Table of longitudinal speed of sound and Young's modulus for crystals of space group P-3m1

This page collects calculated longitudinal speed of sound and Young's modulus for 20 crystals of space group P-3m1. The calculations were carried out in MACE at the MACE-MPA-0 level.

```
crystal	longitudinal speed of sound (km/s)	Young's modulus (GPa)
Ta2VC3	7.09	496.81
Nb2VCN2	7.78	342.87
NiRu2	6.21	337.78
ZrNbC2	7.45	266.51
CoMoP2	7.23	264.66
Zr2AlRu3	6.17	258.56
Hf3Nb2MoN6	5.95	255.16
Zr4SeC2S	6.72	245.78
Co2Cu	5.74	224.89
TiTaC	5.37	190.45
Ti4In2CO	5.98	166.76
Ti3Be2Ga	6.44	120.69
In3Rh2	4.12	115.18
In2Ni3Au	4.08	101.10
VMoTe2	4.07	93.34
La3Sb2S	4.00	77.97
Y2PTe2Se	4.13	70.46
MgCdSe2	4.02	52.31
MgCdTe2	3.40	38.03
Al8InPb3	2.97	16.77
```

When the crystals are compared by Young's modulus, those with the higher values are mostly found to have a higher longitudinal speed of sound too. Hf3Nb2MoN6 and Ti3Be2Ga go against this. Although the Young's modulus of Hf3Nb2MoN6 (255.16 GPa) is higher than that of Ti3Be2Ga (120.69 GPa), a lower longitudinal speed of sound is obtained for Hf3Nb2MoN6: 5.95 km/s against 6.44 km/s. The highest Young's modulus in the table is found for Ta2VC3 (496.81 GPa), the lowest for Al8InPb3 (16.77 GPa).